Density of states near the Fermi level, density and mean nearest-neighbour distance of crystals of space group P-4m2, calculated values

Using LDA in SIESTA, we calculated the density of states near the Fermi level, density and mean nearest-neighbour distance of 9 crystals of space group P-4m2, which the table below summarizes. The column of mean atomic mass is determined by the formula, not by the calculations.

```
crystal     mean atomic mass (u)  DOS within 0.2 eV of the Fermi level (states/eV per atom)  density (g/cm³)  mean nearest-neighbour distance (Å)
SiPb3                      162.4                                                       0.24            7.776                                2.774
TaCo3Ru3Mo                  94.6                                                       0.92           12.549                                2.599
Ge3Sn                       84.1                                                       0.04            5.480                                2.521
Ga4Sb3N                     82.3                                                       0.21            5.946                                2.419
ScZrNi3Ru3                  76.9                                                       0.99            9.632                                2.615
ZrTiSe4                     75.8                                                       0.13            5.750                                2.604
Al2Ni2CuPt                  71.7                                                       0.60            8.131                                2.395
MoSiC2                      37.0                                                       0.66            5.321                                1.931
Si7C                        26.1                                                       0.05            2.530                                2.205
```

SiPb3 has the largest mean nearest-neighbour distance in the table, and MoSiC2 has the smallest mean nearest-neighbour distance. The mean nearest-neighbour distance mostly increases together with the mean atomic mass. TaCo3Ru3Mo departs from this trend. Its mean atomic mass is higher than that of ScZrNi3Ru3 (94.6 u against 76.9 u), yet its mean nearest-neighbour distance is smaller (2.599 Å against 2.615 Å).